### A table of band gaps for crystals of space group C2/m that contain tellurium

We used VASP with HSE06 to calculate the band gaps of 8 crystals of space group C2/m that contain tellurium, and the table summarizes what came out. We took structures that had already been relaxed with r2SCAN. The mean atomic mass needs no calculation, as it follows from the formula alone.

| crystal | mean atomic mass (u) | band gap (eV) |
|---|---|---|
| Cs8TeSeS2 | 111.16 | 2.64 |
| La2TeSO2 | 78.25 | 1.06 |
| Sn2Te5 | 125.06 | 0.77 |
| ZnCdPb10Te12 | 157.54 | 0.71 |
| ZnPb5Te6 | 155.58 | 0.55 |
| Cu3SbTe4 | 102.85 | 0.00 |
| Cu3BiTe4 | 113.75 | 0.00 |
| Ag3BiTe4 | 130.37 | 0.00 |

We see no clear connection between the band gap and the mean atomic mass among these crystals.